## Calculated net spin moments per atom of crystals that contain silicon

This table holds the net spin moments per atom that I calculated for 9 crystals that contain silicon. The calculations were done with PW91 in FLEUR MaX-R8.1. I took the crystal structures from a previous relaxation with PBEsol. I derived the mean atomic mass from each formula. It is not a calculated result.

\begin{tabular}{lrrr}
\hline
crystal & structure & net moment per atom (μB) & mean atomic mass (u) \\
\hline
CeFeSi & P4/nmm & 0.00 & 74.7 \\
Co2NiPtSi2Ge2 & Pmm2 & 0.06 & 71.6 \\
CePd2Si2 & I4/mmm & 0.07 & 81.8 \\
FeWSi2 & Amm2 & 0.23 & 74.0 \\
CoSi & CsCl type & 0.26 & 43.5 \\
MnSi & P2\_13 & 0.45 & 41.5 \\
Ba3EuSi8 & Cmmm & 0.57 & 65.7 \\
MnNi2Si & Heusler & 0.92 & 50.1 \\
MnNi2Si & P4\_2/mmc & 0.92 & 50.1 \\
\hline
\end{tabular}

As a rule, the mean atomic mass is lower where the net spin moment per atom is larger, though not in every case. This does not hold for MnNi2Si (Heusler) and MnSi. Although MnNi2Si (Heusler) has the larger net spin moment per atom (0.92 μB against 0.45 μB), its mean atomic mass of 50.1 u is higher than that of MnSi, 41.5 u.